For 8 films that contain lithium, the surface energy and mean nearest-neighbour distance were calculated with PET-OMAD-S, using UPET 0.3.1, and are given in the following table.

```
crystal	crystal structure	film	surface energy (J/m²)	mean nearest-neighbour distance (Å)
LiBC5(010)	Amm2	7.6 Å	3.6	1.492
LiAlO2(11-20)	R-3m	5.6 Å	2.1	1.847
LiZr(100)	P4/nmm	4.5 Å	1.3	2.931
LiAuSn2(10-10)	P-3m1	3.7 Å	0.6	2.690
Li5Mg(11-20)	P-6m2	6.1 Å	0.5	2.955
Li2Sn5(100)	P4/mbm	10.2 Å	0.5	2.952
LiBi(110)	P4/mmm	11.8 Å	0.4	3.076
LiInTe2(110)	I-42d	6.9 Å	0.3	2.711
```

Of all crystals listed, LiBi(110) has the largest mean nearest-neighbour distance (3.076 Å) and LiBC5(010) the smallest (1.492 Å). Crystals with a higher surface energy tend to have a smaller mean nearest-neighbour distance. The tendency does not hold for Li5Mg(11-20) and LiInTe2(110). With a surface energy of 0.5 J/m², Li5Mg(11-20) exceeds LiInTe2(110) (0.3 J/m²), but the mean nearest-neighbour distance of Li5Mg(11-20), 2.955 Å, is larger than that of LiInTe2(110), 2.711 Å.